The following table collects calculated work function and density of states near the Fermi level for 8 films that contain molybdenum. We obtain them with PBE in Quantum ESPRESSO 7.5.

```
crystal          crystal structure    film  work function (eV)  DOS within 0.2 eV of the Fermi level (states/eV per atom)
NiMo(110)                   P4/nmm  11.1 Å                 4.9                                                        1.3
CoMoSi(110)           half-Heusler   3.9 Å                 4.6                                                        1.1
TaW2Mo2(010)                  Fmm2   4.5 Å                 4.6                                                        1.1
TaMo4(010)                    Fmmm   4.5 Å                 4.5                                                        1.1
Ta2WMoSi8(010)                Cmm2   4.0 Å                 4.5                                                        1.0
Ni2WMo2(100)                  C2/m  11.9 Å                 4.3                                                        0.9
MoC(11-20)                 WC type   4.4 Å                 4.2                                                        0.7
TiMoSi2Ge2(110)               F222   8.4 Å                 4.2                                                        0.6
```

The work function and the density of states near the Fermi level tend to rise together: a larger work function usually comes with a higher density of states near the Fermi level.